## Table of Poisson's ratio and Young's modulus for crystals of space group P4/mmm that contain molybdenum

We consider 10 crystals of space group P4/mmm that contain molybdenum. For each of them, Poisson's ratio and Young's modulus were calculated with PET-OMAD-S, using UPET 0.3.1.

| crystal | Poisson's ratio | Young's modulus (GPa) |
|---|---|---|
| AlRh2Mo | 0.268 | 322.18 |
| TiMoC2 | 0.269 | 386.23 |
| WMoO6 | 0.275 | 305.82 |
| Al2Mo | 0.292 | 139.13 |
| TiRu6Mo | 0.308 | 312.76 |
| Ti2Ru3Mo | 0.312 | 265.55 |
| TaW2Mo | 0.338 | 250.37 |
| TaMo3 | 0.343 | 225.47 |
| Ta5W4Mo | 0.383 | 161.29 |
| HfTaMo2 | 0.396 | 106.64 |

Of all the crystals, HfTaMo2 has the highest Poisson's ratio, with 0.396. At the other end stands AlRh2Mo, with 0.268. The Young's modulus and the Poisson's ratio are roughly opposed here. A higher Young's modulus generally comes with a lower Poisson's ratio.

TaW2Mo and Al2Mo run against this tendency. Although TaW2Mo has the higher Young's modulus (250.37 GPa, compared with 139.13 GPa for Al2Mo), its Poisson's ratio of 0.338 is higher than the 0.292 of Al2Mo. The mean Poisson's ratio depends on the group. It is 0.365 for the 4 crystals that contain tantalum. It is 0.287 for those that do not.